## Defect formation energy, gap between filled and empty levels and maximum shift of a host atom of point defects in crystals that contain sulfur: calculated values

For 9 point defects in crystals that contain sulfur, the defect formation energy, gap between filled and empty levels and maximum shift of a host atom were calculated with the unnamed plane-wave code at the PBE level. The results are given in the table.

```
crystal    crystal structure                                            defect  defect formation energy (eV)  gap between filled and empty levels (eV)  max. shift of a host atom (Å)
RbLuSO                   R3m                 Rb interstitial, cell of 29 atoms                          4.65                                     0.000                          0.703
In8TeSeS6                 Cm        In vacancy (site 3 of 6), cell of 31 atoms                          3.11                                     0.000                          0.717
Zn2Cd3S5                  Cm                  H interstitial, cell of 31 atoms                          1.99                                     0.000                          0.392
LiAuS                   Fddd                S-on-Au antisite, cell of 24 atoms                          1.28                                     0.021                          1.068
CdHgS2                    Cm         S vacancy (site 1 of 6), cell of 35 atoms                          1.67                                     1.013                          0.751
Cd2SeS                  P3m1                       S vacancy, cell of 35 atoms                          2.75                                     1.290                          0.928
MgCd4Te4S                 Cm        Te vacancy (site 2 of 4), cell of 29 atoms                          2.52                                     1.293                          0.853
Zn2SeS                  P3m1  S-on-Se antisite (site 2 of 2), cell of 32 atoms                         −0.23                                     1.358                          0.093
MgZn5S6                   Cm         S vacancy (site 4 of 6), cell of 35 atoms                          3.64                                     2.133                          0.556
```

- The maximum shift of a host atom ranges from 0.093 Å for the S-on-Se antisite in Zn2SeS to 1.068 Å for the S-on-Au antisite in LiAuS.
- No clear relation between the gap between filled and empty levels and the maximum shift of a host atom is apparent in this table.
- Averaged over the 3 crystals that contain zinc, the maximum shift of a host atom is 0.347 Å. For the remaining crystals, the average is 0.837 Å.

Only neutral defects are treated here, and the pure elements serve as the reservoir for exchanged atoms in the energies.